What follows is a table of 10 crystals of space group P4/mmm that contain phosphorus with their Poisson's ratio and mean nearest-neighbour distance. None of the values is measured. All were calculated at the r2SCAN level using the unnamed plane-wave code.

| crystal | Poisson's ratio | mean nearest-neighbour distance (Å) |
|---|---|---|
| BaSrPCl | 0.2430 | 3.151 |
| Th2AsP | 0.3401 | 3.123 |
| Sn2AsP | 0.2862 | 2.828 |
| GaPd5P | 0.3322 | 2.510 |
| GaRh5P | 0.3354 | 2.463 |
| HfTiPC | 0.2158 | 2.358 |
| ZnSnPF | 0.3177 | 2.350 |
| YCd4PO4 | 0.3218 | 2.321 |
| GaNi5P | 0.2926 | 2.301 |
| CuSnPF | 0.2822 | 2.242 |

If we set the Poisson's ratio against the mean nearest-neighbour distance, no clear pattern emerges for these crystals. With Poisson's ratios of 0.3401 and 0.3354, Th2AsP and GaRh5P are nearly level, whereas their mean nearest-neighbour distances of 3.123 Å and 2.463 Å are not.